The 14 crystals that contain silicon in the table come with their minimum direct gaps. These are revTPSS results from VASP. We did not relax the structures again here. They had already been relaxed with r2SCAN. Note on the mass column: these values come from the formulas, not from the calculations.

```
crystal           minimum direct gap (eV)  mean atomic mass (u)
SiGe11 (Cm)                           0.3                 68.92
ZrSiC2 (P3m1)                         0.3                 35.83
Si7Ge (Pm)                            0.4                 33.65
SiGe7 (P-4m2)                         0.5                 67.06
Zn2SiSnAs4 (I-4)                      0.7                 72.16
Si3As3N (P6_3/m)                      1.3                 46.15
SiSn5C6 (P31m)                        1.3                 57.81
Si2PN3 (P2_1)                         2.4                 21.53
SiGe5N8 (Pm)                          2.6                 35.95
SiGeO4 (I4_1md)                       3.4                 27.45
Zn2SiH2O5 (Imm2)                      3.6                 24.09
Mg2SiH2O5 (Imm2)                      5.0                 15.87
SiO2 (rutile)                         5.8                 20.03
SiO2 (Cc)                             6.1                 20.03
```

- Among the entries, 5 contain oxygen. Their minimum direct gap averages 4.8 eV, while the other crystals average 1.1 eV.
- A larger minimum direct gap mostly goes with a lower mean atomic mass here.
- Zn2SiSnAs4 and ZrSiC2 go against this tendency. Zn2SiSnAs4 has the larger minimum direct gap (0.7 eV against 0.3 eV), but its mean atomic mass is higher (72.16 u against 35.83 u).